Ionisation energy and electron affinity for a set of films with (11-20) faces that contain phosphorus

Here are the ionisation energy and electron affinity for 6 films with (11-20) faces that contain phosphorus. All values were calculated with HSE06, using the unnamed code.

```
crystal            crystal structure    film  ionisation energy (eV)  electron affinity (eV)
ZnAlPS(11-20)                    R3m   5.7 Å                   6.138                     4.2
InHgPSe(11-20)                   R3m   6.3 Å                   5.802                     4.1
In4AsP3(11-20)                  P3m1  10.5 Å                   5.614                     3.8
Al2Ga3SbP4(11-20)                R3m   7.9 Å                   5.506                     4.0
MgZn2P2(11-20)                 P-3m1   7.8 Å                   4.998                     3.4
BaAgP(11-20)                P6_3/mmc   4.4 Å                   3.283                     2.1
```

Looking down the columns, the crystals with the larger electron affinity usually also have the higher ionisation energy. Compare Al2Ga3SbP4(11-20) and In4AsP3(11-20): the electron affinity is larger for Al2Ga3SbP4(11-20) (4.0 eV, against 3.8 eV), but the ionisation energy is lower (5.506 eV, against 5.614 eV). ZnAlPS(11-20) has the largest electron affinity in the table, 4.2 eV, and BaAgP(11-20) the smallest, 2.1 eV.